# Calculated lattice parameter a, density and effective electron mass for crystals of space group Fd-3m

Listed below are 6 crystals of space group Fd-3m. Their lattice parameter a, density and effective electron mass were calculated in VASP 6.6.1 with r2SCAN.

| crystal | a (Å) | density (g/cm³) | electron mass (mₑ) |
|---|---|---|---|
| In2Sn2O7 | 10.2537 | 7.135 | 0.181 |
| Sc2Si2O7 | 9.3006 | 4.261 | 1.812 |
| V2Si2O7 | 9.1231 | 4.724 | 1.497 |
| Y2Si2O7 | 9.6177 | 5.166 | 1.307 |
| TaAgO3 | 10.4315 | 7.883 | 0.446 |
| Y2Ge2O7 | 9.9252 | 5.911 | 0.337 |

Of all entries, Sc2Si2O7 has the largest effective electron mass and In2Sn2O7 the smallest effective electron mass, with 1.812 mₑ and 0.181 mₑ. Mostly, a crystal with a higher density has a smaller effective electron mass. An exception is TaAgO3: its density is higher than that of In2Sn2O7 (7.883 g/cm³ against 7.135 g/cm³), yet its effective electron mass is larger (0.446 mₑ against 0.181 mₑ). The 3 crystals that contain silicon have a mean effective electron mass of 1.539 mₑ, the others 0.321 mₑ.